### Calculated Young's moduli of crystals of space group P-6m2 that contain phosphorus

Calculated values (PET-OMat-S, UPET) of the Young's moduli are listed for 10 crystals of space group P-6m2 that contain phosphorus. Unlike the other columns, the mean atomic mass is not a result of the calculations but of the formula.

```
crystal    Young's modulus (GPa)  mean atomic mass (u)
Na6BiP                      25.0                  47.2
KBa2PCl2                    30.9                  69.3
Co2BiP                      37.7                  89.5
Mg2PCl                      43.7                  28.8
Ni2PI                       44.5                  68.8
Ba2AgAuP2                   78.7                 106.9
Sr2AgAuP2                   87.0                  90.3
Ni2AsP                     130.8                  55.8
Ti2PI                      145.7                  63.4
Co2GeP                     165.6                  55.4
```

Young's modulus: maximum 165.6 GPa (Co2GeP), minimum 25.0 GPa (Na6BiP). There is no clear relation between the Young's modulus and the mean atomic mass of these crystals. Though Mg2PCl and Ni2PI differ little in Young's modulus (43.7 GPa against 44.5 GPa), their mean atomic masses differ clearly (28.8 u against 68.8 u).